For 8 crystals of three elements, the table gives the effective electron mass, effective hole mass and band gap that VASP yields at the rVV10 level.

<table>
<tr><th>crystal</th><th>electron mass (mₑ)</th><th>hole mass (mₑ)</th><th>band gap (eV)</th></tr>
<tr><td>ZnPbTe2 (P6_3mc)</td><td>0.20</td><td>0.859</td><td>0.41</td></tr>
<tr><td>Ge4Se3S (R3m)</td><td>0.36</td><td>0.194</td><td>0.43</td></tr>
<tr><td>TaNbN2 (Imm2)</td><td>0.50</td><td>0.186</td><td>0.44</td></tr>
<tr><td>Mo2SeS3 (P3m1)</td><td>0.69</td><td>0.821</td><td>0.67</td></tr>
<tr><td>WTeSe (Cm)</td><td>0.60</td><td>1.186</td><td>0.73</td></tr>
<tr><td>Pb4SO3 (Pm)</td><td>0.79</td><td>1.493</td><td>1.31</td></tr>
<tr><td>In2SiS3 (P-1)</td><td>0.42</td><td>0.551</td><td>1.43</td></tr>
<tr><td>H11C16N3 (P-1)</td><td>5.43</td><td>2.417</td><td>1.70</td></tr>
</table>

Where the band gap is larger, the effective electron mass is usually larger too. In2SiS3 and Mo2SeS3 run against this tendency: In2SiS3 has the larger band gap of the two (1.43 eV against 0.67 eV), yet its effective electron mass, 0.42 mₑ, is smaller than that of Mo2SeS3, 0.69 mₑ. The mean band gap reaches 0.61 eV among the 3 crystals that contain selenium and 1.06 eV among the rest.